For 15 point defects in crystals that contain sulfur we calculated the change in volume per atom and distance to the site's neighbours with PET-OMat-S, using UPET 0.3.1. The results are collected in the table below.

```json
[
  {"crystal": "Cd4Hg2Se5S", "crystal structure": "P3m1", "defect": "Cl-doped, cell of 36 atoms", "change in volume (%)": 0.99, "mean distance to neighbours (Å)": 2.9642},
  {"crystal": "PbSnS2", "crystal structure": "R-3m", "defect": "P-doped, cell of 28 atoms", "change in volume (%)": -0.54, "mean distance to neighbours (Å)": 2.8773},
  {"crystal": "RbLiS", "crystal structure": "P4/nmm", "defect": "Cl-doped, cell of 24 atoms", "change in volume (%)": 45.68, "mean distance to neighbours (Å)": 2.7459},
  {"crystal": "Mg2ZnCdS4", "crystal structure": "R3m", "defect": "Br-doped, cell of 32 atoms", "change in volume (%)": 1.47, "mean distance to neighbours (Å)": 2.7089},
  {"crystal": "Cd2HgSeS2", "crystal structure": "P3m1", "defect": "25% In", "change in volume (%)": 2.43, "mean distance to neighbours (Å)": 2.6489},
  {"crystal": "Cd5HgSeS5", "crystal structure": "P31m", "defect": "20% As", "change in volume (%)": 2.35, "mean distance to neighbours (Å)": 2.6280},
  {"crystal": "NiS", "crystal structure": "NiAs type", "defect": "16.7% Au", "change in volume (%)": 7.15, "mean distance to neighbours (Å)": 2.6014},
  {"crystal": "ZnCd3Se2S2", "crystal structure": "P3m1", "defect": "Ga-doped, cell of 32 atoms", "change in volume (%)": 0.90, "mean distance to neighbours (Å)": 2.5427},
  {"crystal": "Mg4TeSeS2", "crystal structure": "P3m1", "defect": "12.5% As, −2% biaxial strain in the (0001) plane", "change in volume (%)": 0.56, "mean distance to neighbours (Å)": 2.5372},
  {"crystal": "ZnBeS2", "crystal structure": "P3m1", "defect": "Cl-doped, −3% biaxial strain in the (0001) plane, cell of 36 atoms", "change in volume (%)": 0.59, "mean distance to neighbours (Å)": 2.4083},
  {"crystal": "ZnS", "crystal structure": "wurtzite", "defect": "12.5% Cr", "change in volume (%)": 0.48, "mean distance to neighbours (Å)": 2.3768},
  {"crystal": "In2S3", "crystal structure": "R-3c", "defect": "O-doped, cell of 30 atoms", "change in volume (%)": -2.60, "mean distance to neighbours (Å)": 2.3767},
  {"crystal": "AlGaCu2S4", "crystal structure": "I-42m", "defect": "25% Zn", "change in volume (%)": 3.61, "mean distance to neighbours (Å)": 2.3603},
  {"crystal": "Be3Te2S", "crystal structure": "Cc", "defect": "Li-doped, cell of 36 atoms", "change in volume (%)": 1.30, "mean distance to neighbours (Å)": 2.2691},
  {"crystal": "CoNi2S4", "crystal structure": "spinel", "defect": "Al-doped, cell of 28 atoms", "change in volume (%)": 3.21, "mean distance to neighbours (Å)": 2.2642}
]
```

Comparing the distance to the site's neighbours column with the change in volume per atom column, we find no clear pattern between the two. For the 3 crystals that contain mercury, the mean distance to the site's neighbours comes to 2.7470 Å. For all others it comes to 2.5057 Å. The distance to the site's neighbours spans a range from 2.2642 Å for Al-doped CoNi2S4 up to 2.9642 Å for Cl-doped Cd4Hg2Se5S.